### Calculated minimum direct gaps of crystals of space group Cm

For 13 crystals of space group Cm, the minimum direct gaps below were calculated with HSE06 in VASP. All crystal structures had first been relaxed with PBE. Only the mean atomic mass is taken from the formula. The calculations do not supply it.

<table>
<tr><th>crystal</th><th>minimum direct gap (eV)</th><th>mean atomic mass (u)</th></tr>
<tr><td>In2SiGeO7</td><td>4.01</td><td>40</td></tr>
<tr><td>Al2Ga2InAs5</td><td>1.33</td><td>68</td></tr>
<tr><td>Bi2Sb2Te3Se3</td><td>0.42</td><td>128</td></tr>
<tr><td>ZrHf2TiO8</td><td>3.66</td><td>52</td></tr>
<tr><td>Ti4SN4O</td><td>2.98</td><td>30</td></tr>
<tr><td>AlGaIn2O6</td><td>3.35</td><td>42</td></tr>
<tr><td>MgH4BrClO2</td><td>5.74</td><td>20</td></tr>
<tr><td>ScInS3</td><td>2.04</td><td>51</td></tr>
<tr><td>SnPbTeS</td><td>0.71</td><td>121</td></tr>
<tr><td>ScAlGa2O6</td><td>4.48</td><td>31</td></tr>
<tr><td>In4AsP3</td><td>0.90</td><td>78</td></tr>
<tr><td>Al6SbAs3P2</td><td>2.07</td><td>48</td></tr>
<tr><td>ScGaO3</td><td>4.51</td><td>33</td></tr>
</table>

- Where the minimum direct gap is larger, the mean atomic mass tends to be lower.
- The tendency does not hold for In2SiGeO7 against Ti4SN4O. With a minimum direct gap of 4.01 eV against 2.98 eV, In2SiGeO7 still has a mean atomic mass of 40 u, which is higher than the 30 u of Ti4SN4O.
- At 5.74 eV, the minimum direct gap of MgH4BrClO2 is the largest. At 0.42 eV, that of Bi2Sb2Te3Se3 is the smallest.
- For the 7 crystals that contain oxygen, the mean minimum direct gap is 4.10 eV. For the rest it is 1.24 eV.

These results say nothing about whether each crystal can be made. Some exist only on paper.